The minimum direct gaps of crystals with the spinel structure that contain oxygen

Calculations with r2SCAN in GPAW supplied the minimum direct gaps for the 13 crystals with the spinel structure that contain oxygen listed here. The atomic positions and cell shapes come from a prior relaxation at the PBEsol level. Unlike the other columns, the mean atomic mass was not calculated but derived from each formula.

| crystal | mean atomic mass (u) | minimum direct gap (eV) |
|---|---|---|
| Ag2WO4 | 66.23 | 2.02 |
| In2CdO4 | 58.01 | 1.61 |
| Cu2WO4 | 53.56 | 1.20 |
| ZnIn2O4 | 51.29 | 1.91 |
| Rb2MoO4 | 47.27 | 4.95 |
| MgIn2O4 | 45.42 | 2.60 |
| MgRh2O4 | 42.02 | 1.57 |
| ZnGa2O4 | 38.40 | 3.29 |
| Mg2SnO4 | 33.05 | 2.71 |
| CdAl2O4 | 32.91 | 3.36 |
| Zn2SiO4 | 31.83 | 3.32 |
| ZnAl2O4 | 26.19 | 4.74 |
| MgAl2O4 | 20.32 | 6.17 |

Of all the entries, MgAl2O4 shows the largest minimum direct gap and Cu2WO4 the smallest: 6.17 eV against 1.20 eV. The table points to an inverse tendency: the mean atomic mass mostly declines as the minimum direct gap grows. One departure from the rule concerns Rb2MoO4 and Mg2SnO4. Although Rb2MoO4 has the larger minimum direct gap (4.95 eV, compared with 2.71 eV), its mean atomic mass of 47.27 u is higher than the 33.05 u of Mg2SnO4.